# Crystals of three elements: calculated mean nearest-neighbour distance, formation energy and Fermi velocity

The following table summarizes the mean nearest-neighbour distance, formation energy and Fermi velocity calculated for 7 crystals of three elements, where every calculation used r2SCAN+SOC in the unnamed plane-wave code.

| crystal | structure | mean nearest-neighbour distance (Å) | formation energy (eV/atom) | mean Fermi velocity (×10⁵ m/s) |
|---|---|---|---|---|
| TiMoC | P3m1 | 2.115 | -0.56 | 2.0 |
| Mg2InN | R-3m | 2.396 | -0.57 | 5.6 |
| Al2CuIr | P4/mmm | 2.568 | -0.62 | 7.0 |
| NbAl2Ru | I-4m2 | 2.764 | -0.41 | 4.1 |
| TaAl2Ru | I-4m2 | 2.765 | -0.39 | 4.7 |
| Ta2GaMo | Heusler | 2.779 | -0.05 | 2.5 |
| CuSbTe2 | R-3m | 2.890 | 0.01 | 7.7 |

The formation energy is highest for CuSbTe2 (0.01 eV/atom) and lowest for Al2CuIr (-0.62 eV/atom). In general, a higher formation energy goes along with a larger mean nearest-neighbour distance in this set. Not all pairs follow the trend. For TiMoC, the formation energy is higher than for Al2CuIr (-0.56 eV/atom against -0.62 eV/atom), while the mean nearest-neighbour distance of TiMoC (2.115 Å) is smaller than that of Al2CuIr (2.568 Å).